**Ionisation energy, surface energy, mean nearest-neighbour distance and minimum direct gap for a set of films that contain lithium**

The ionisation energy, surface energy, mean nearest-neighbour distance and minimum direct gap of 12 films that contain lithium were calculated with r2SCAN in VASP 6.6.1, and the results are collected in the following table.

```
crystal           crystal structure    film  ionisation energy (eV)  surface energy (J/m²)  mean nearest-neighbour distance (Å)  minimum direct gap (eV)
LiGaPb2O6(10-10)              P-31m   4.7 Å                   6.139                   1.46                               1.9761                      0.6
Li2TiO3(010)                   C2/c  12.8 Å                   6.608                   2.29                               1.9330                      2.3
Li2GePbS4(100)                I-42m   9.7 Å                   6.456                   0.46                               2.3651                      2.4
CsLiS(11-20)               P6_3/mmc   4.3 Å                   3.582                   0.30                               2.6030                      2.6
Li2O(111)              antifluorite   5.3 Å                   4.085                   0.66                               1.9708                      3.3
LiNbO3(11-20)                   R3c  10.3 Å                   7.308                   1.21                               1.8763                      3.6
Li2Se(111)             antifluorite   6.9 Å                   4.872                   0.34                               2.5524                      3.8
CaLi2SiO4(100)                I-42m   5.0 Å                   6.861                   1.12                               1.7717                      4.0
Li2CN2(100)                  I4/mmm   3.7 Å                   5.097                   0.41                               1.5270                      4.1
Li2S(111)              antifluorite   6.6 Å                   4.939                   0.40                               2.4266                      4.1
LiF(110)                  rock salt   4.3 Å                   7.233                   1.02                               1.9403                      6.6
Li2SO4(100)                  P2_1/c   8.1 Å                   7.448                   0.35                               1.5951                      6.7
```

The ionisation energy ranges from 3.582 eV for CsLiS(11-20) to 7.448 eV for Li2SO4(100). Ionisation energy and mean nearest-neighbour distance are negatively correlated in this set: crystals whose ionisation energy is higher mostly have a smaller mean nearest-neighbour distance. LiF(110) and Li2CN2(100) run counter to this tendency. With 7.233 eV, LiF(110) has a higher ionisation energy than Li2CN2(100) with 5.097 eV, but a larger mean nearest-neighbour distance: 1.9403 Å compared with 1.5270 Å.